### Computed Debye temperature, bulk modulus and Young's modulus for crystals of space group P4/mmm

The 10 crystals of space group P4/mmm in the table below were calculated with PBEsol in VASP 6.6.1, and for each we give the Debye temperature, bulk modulus and Young's modulus.

```
crystal,elastic Debye temperature (K),bulk modulus (GPa),Young's modulus (GPa)
Li2IBr,235,25.11,40.2
Ta2Al5Rh,417,152.51,201.8
NaCuO,418,65.38,94.7
NbRuMo2,404,263.95,252.8
Co2NiIr,458,242.73,330.9
NbAlC2,797,258.96,397.0
RbNaBr2,163,16.54,21.3
GaPt5P,289,246.53,209.1
KNaH2,384,18.10,33.0
TiNbH4,555,170.19,153.2
```

At the top end of the bulk modulus values sits NbRuMo2 with 263.95 GPa. At the bottom end is RbNaBr2 with 16.54 GPa. Crystals with a higher Young's modulus mostly show a higher bulk modulus too, although not every pair need follow this. Compare Ta2Al5Rh and TiNbH4. Ta2Al5Rh has the higher Young's modulus, 201.8 GPa against 153.2 GPa, yet the bulk modulus of Ta2Al5Rh, at 152.51 GPa, is lower than the 170.19 GPa of TiNbH4. Averaged over the 3 crystals that contain sodium, the bulk modulus is 33.34 GPa. For the remaining crystals it is 194.28 GPa.